### Calculated gap between filled and empty levels and defect formation energy of point defects in crystals that contain oxygen

This table contains calculated gap between filled and empty levels and defect formation energy for 10 point defects in crystals that contain oxygen. Method: PBE. Program: Quantum ESPRESSO.

```
crystal    crystal structure                                                                      defect  gap between filled and empty levels (eV)  defect formation energy (eV)
MgZn3O4                   Pm                                                Mg vacancy, cell of 31 atoms                                       0.0                         7.926
Li4TiO4                 Cmcm                                   O vacancy (site 2 of 2), cell of 35 atoms                                       1.6                         6.210
BeO                 wurtzite  O interstitial, +2.4% biaxial strain in the (0001) plane, cell of 37 atoms                                       5.8                         8.776
LaAgO2              P6_3/mmc                                         La-on-Ag antisite, cell of 32 atoms                                       0.2                        -1.550
Si3GeO8                 Cmmm                           Ge-on-Si antisite (site 1 of 2), cell of 24 atoms                                       3.5                         3.254
ZrHfO4                P2_1/m                                         Zr-on-Hf antisite, cell of 24 atoms                                       4.2                         0.172
MgZnO2                  P3m1                           Zn-on-Mg antisite (site 2 of 2), cell of 32 atoms                                       1.4                         2.368
Sc2GaInO6              P-3m1                         O vacancy (next to 3 Ga and 1 Sc), cell of 29 atoms                                       1.5                         3.317
HfSnO4                  Cmmm                                           Li interstitial, cell of 25 atoms                                       0.0                        -0.169
BaTiO3              P6_3/mmc                                  Ti vacancy (site 2 of 2), cell of 29 atoms                                       0.0                        14.445
```

Between defect formation energy and gap between filled and empty levels there is no evident correlation here. The defects are neutral. Their energies refer to atoms exchanged with the pure elements.